## Volume per atom and density across a set of crystals that contain oxygen

Calculated with rigid-ion Morse in LAMMPS 22 Jul 2025, the volume per atom and density of 9 crystals that contain oxygen are collected in the table below. Unlike the other columns, the mean atomic mass comes from the formula rather than from the calculations.

```
crystal             mean atomic mass (u)  volume per atom (Å³)  density (g/cm³)
Mg5Zn3O8 (I4/mmm)                   27.9                   9.3             4.95
MgAl2O4 (spinel)                    20.3                   9.4             3.59
Li4SiO4 (P-1)                       13.3                   9.5             2.33
Ti2SiGeO8 (C2/m)                    27.0                   9.6             4.65
Li8GeSnO8 (Amm2)                    20.8                  10.2             3.38
GeSn3O8 (Pmm2)                      46.4                  11.3             6.81
ZnSn2O5 (Cmcm)                      47.8                  12.9             6.17
BaZrAl2O6 (P2_1/m)                  37.9                  13.3             4.72
ZrSiSnO6 (P2)                       37.1                  21.3             2.90
```

Crystals with a higher mean atomic mass mostly have a higher density as well. Compare ZrSiSnO6 and MgAl2O4. Although the mean atomic mass of ZrSiSnO6 is higher (37.1 u against 20.3 u), its density (2.90 g/cm³) is lower than the 3.59 g/cm³ of MgAl2O4.

More room per atom explains the result. With a volume per atom of 21.3 Å³ against 9.4 Å³ for MgAl2O4, ZrSiSnO6 is less dense even though its atoms are heavier. Of all entries, GeSn3O8 shows the highest density and Li4SiO4 the lowest, with 6.81 g/cm³ and 2.33 g/cm³ respectively.